# Results for crystals of space group Pmm2: Fermi velocity and density of states near the Fermi level

For 6 crystals of space group Pmm2, the Fermi velocity and density of states near the Fermi level were calculated with revTPSS using VASP 6.6.1 and are given below. The crystal structures were relaxed beforehand with PBE. The mean atomic mass requires no calculation, as the formula determines it.

```
crystal  mean atomic mass (u)  mean Fermi velocity (×10⁵ m/s)  DOS within 0.2 eV of the Fermi level (states/eV per atom)
Zn3In                    77.7                           11.46                                                      0.340
Zn3Cd                    77.1                           11.09                                                      0.267
InAlSb2                  96.3                            9.59                                                      0.422
HfSiSnC                  84.3                            3.18                                                      0.717
SnGeSiC                  57.9                            8.23                                                      0.278
InBBiP                   91.4                            6.78                                                      0.470
```

With 0.717 states/eV per atom, HfSiSnC shows the highest density of states near the Fermi level. Zn3Cd shows the lowest, with 0.267 states/eV per atom. Crystals with a higher density of states near the Fermi level tend to have a higher mean atomic mass as well. HfSiSnC departs from this trend: its density of states near the Fermi level of 0.717 states/eV per atom exceeds the 0.422 states/eV per atom of InAlSb2, yet its mean atomic mass of 84.3 u is lower than the 96.3 u of InAlSb2.